Below are 11 films with (111) faces. For each, work function and density of states near the Fermi level were computed with RPBE in VASP. The structures were relaxed beforehand with PBEsol.

\begin{tabular}{lrrrr}
\hline
crystal & crystal structure & film & work function (eV) & DOS within 0.2 eV of the Fermi level (states/eV per atom) \\
\hline
Pd(111) & fcc & 13.4 Å & 5.1 & 2.2 \\
Ir(111) & fcc & 6.6 Å & 5.2 & 1.3 \\
FeCo(111) & – & 8 Å, Fe at the surface & 4.9 & 1.2 \\
AgPt3(111) & Cu3Au type & 4.5 Å & 5.1 & 1.2 \\
NbCd3(111) & Cu3Au type & 12.2 Å & 3.9 & 1.1 \\
AlPt3(111) & Cu3Au type & 8.9 Å & 5.0 & 0.9 \\
CoPd(111) & – & 8 Å, Pd at the surface & 4.8 & 0.9 \\
Co(111) & – & 8 Å, Co at the surface & 4.8 & 0.8 \\
Li3As(111) & Cu3Au type & 11.4 Å & 3.7 & 0.4 \\
CoAu(111) & – & 8 Å, Au at the surface & 4.7 & 0.4 \\
CuAu3(111) & Cu3Au type & 9.2 Å & 4.8 & 0.2 \\
\hline
\end{tabular}

The highest density of states near the Fermi level belongs to Pd(111) (2.2 states/eV per atom), and the lowest density of states near the Fermi level to CuAu3(111) (0.2 states/eV per atom). Where the work function is larger, the density of states near the Fermi level is mostly higher too. Compare Co(111) with NbCd3(111). The work function is 4.8 eV for Co(111) and 3.9 eV for NbCd3(111). The density of states near the Fermi level is 0.8 states/eV per atom and 1.1 states/eV per atom. So Co(111) has the larger work function and yet the lower density of states near the Fermi level.